For 9 crystals that contain titanium, the formation energy and mean nearest-neighbour distance were computed at the PET-OMat-S level with UPET. The table gives the results.

```json
[
  {"crystal": "Ti4CN3 (Pm-3m)", "formation energy (eV/atom)": -1.576, "mean nearest-neighbour distance (Å)": 2.14},
  {"crystal": "ZrTiMo2N4 (Pmm2)", "formation energy (eV/atom)": -0.985, "mean nearest-neighbour distance (Å)": 2.16},
  {"crystal": "TiReSi (P-62m)", "formation energy (eV/atom)": -0.722, "mean nearest-neighbour distance (Å)": 2.52},
  {"crystal": "TiSi2 (Cmcm)", "formation energy (eV/atom)": -0.556, "mean nearest-neighbour distance (Å)": 2.50},
  {"crystal": "TiZn2Pd (P4/mmm)", "formation energy (eV/atom)": -0.346, "mean nearest-neighbour distance (Å)": 2.67},
  {"crystal": "TiAlAg2 (P4/mmm)", "formation energy (eV/atom)": -0.036, "mean nearest-neighbour distance (Å)": 2.81},
  {"crystal": "TiW (Cmmm)", "formation energy (eV/atom)": -0.013, "mean nearest-neighbour distance (Å)": 2.75},
  {"crystal": "HfTi3 (Pmmm)", "formation energy (eV/atom)": 0.075, "mean nearest-neighbour distance (Å)": 2.87},
  {"crystal": "TiW (P4/mmm)", "formation energy (eV/atom)": 0.147, "mean nearest-neighbour distance (Å)": 2.66}
]
```

In most pairs of crystals, the one with the higher formation energy also has the larger mean nearest-neighbour distance. Compare TiW (P4/mmm) and TiAlAg2: the formation energy is 0.147 eV/atom for TiW (P4/mmm) and -0.036 eV/atom for TiAlAg2, while the mean nearest-neighbour distance is 2.66 Å and 2.81 Å. Against the tendency, the mean nearest-neighbour distance of TiW (P4/mmm) is smaller. No crystal in the table exceeds the formation energy of TiW (P4/mmm), and none falls below that of Ti4CN3.